This table gives electron affinity, ionisation energy and band gap for 14 films that contain aluminium. The values are not measured. They were calculated with PW91, using VASP. All structures had first been relaxed with PBEsol. The properties were then calculated with another method.

```
crystal             crystal structure                     film  electron affinity (eV)  ionisation energy (eV)  band gap (eV)
LiAlO2(001)                  P4_12_12                    7.8 Å                   2.555                    6.35          3.797
AlN(110)                            –  11 Å, Al at the surface                   3.033                    5.63          2.597
Al2S3(10-10)                     R-3c                    3.5 Å                   3.390                    6.34          2.950
Li2AlCuAs2(11-20)                 R3m                    8.3 Å                   3.405                    3.91          0.508
AlAgO2(11-20)                P6_3/mmc                    7.2 Å                   3.689                    5.24          1.554
Al2CS(11-20)                      R3m                    6.9 Å                   3.756                    4.88          1.129
Al6SbAs3P2(10-10)                P31m                   12.0 Å                   3.866                    5.43          1.565
Al2Ga3InSb6(10-10)               P31m                   19.7 Å                   4.004                    4.61          0.606
AlB2N3(100)                     I-4m2                    6.8 Å                   4.018                    5.38          1.366
AlGa4Sb5(11-20)                   R3m                    8.7 Å                   4.025                    4.62          0.593
InAlN2(110)                     I-42d                    8.3 Å                   4.327                    5.28          0.949
GaAlP2(11-20)                     R3m                    5.8 Å                   5.128                    5.60          0.474
Al5B2N7(110)                        –   11 Å, B at the surface                   5.214                    6.51          1.301
LiAlBr4(100)                     Cmmm                   12.6 Å                   5.624                    6.19          0.565
```

As a rule of thumb for this table, the larger the electron affinity, the smaller the band gap. Not every pair of crystals follows it. Al5B2N7(110) and Li2AlCuAs2(11-20) do not follow this tendency. Al5B2N7(110) has the larger electron affinity (5.214 eV against 3.405 eV), but its band gap is larger (1.301 eV against 0.508 eV).

Of all crystals in the table, LiAlBr4(100) has the largest electron affinity and LiAlO2(001) the smallest. Although Al2S3(10-10) and Li2AlCuAs2(11-20) are almost equal in electron affinity (3.390 eV, 3.405 eV), they differ clearly in band gap (2.950 eV, 0.508 eV).